### Point defects in crystals that contain tellurium: distance to the site's neighbours, density of states near the Fermi level and change in volume per atom

The distance to the site's neighbours, density of states near the Fermi level and change in volume per atom given here for 6 point defects in crystals that contain tellurium came from r2SCAN+D3(BJ)-ATM calculations run in the unnamed code.

```
crystal    crystal structure                      defect  mean distance to neighbours (Å)  DOS within 0.4 eV of the Fermi level (states/eV per atom)  change in volume (%)
ThBaTe4                 C2/m   I-doped, cell of 36 atoms                           3.3044                                                        0.1                 0.358
Hf2TeSe2S               P3m1  Sb-doped, cell of 24 atoms                           2.9309                                                        0.2                -0.585
ZrTe                 WC type   I-doped, cell of 36 atoms                           2.9450                                                        0.3                 0.158
TiTe2              CdI2 type  Zr-doped, cell of 27 atoms                           2.8619                                                        0.4                 1.643
Hf5Te4                  I4/m  Cl-doped, cell of 27 atoms                           2.7955                                                        0.5                -1.455
Y4TeSe2                 R-3m                     12.5% P                           2.7545                                                        0.6                -0.299
```

The density of states near the Fermi level ranged from 0.1 states/eV per atom for I-doped ThBaTe4 to 0.6 states/eV per atom for Y4TeSe2 with 12.5% P. A larger distance to the site's neighbours tended to go with a lower density of states near the Fermi level in this table. Not every pair followed it. I-doped ZrTe had a larger distance to the site's neighbours than Sb-doped Hf2TeSe2S (2.9450 Å against 2.9309 Å), but a density of states near the Fermi level of 0.3 states/eV per atom, which was higher than the 0.2 states/eV per atom of Sb-doped Hf2TeSe2S.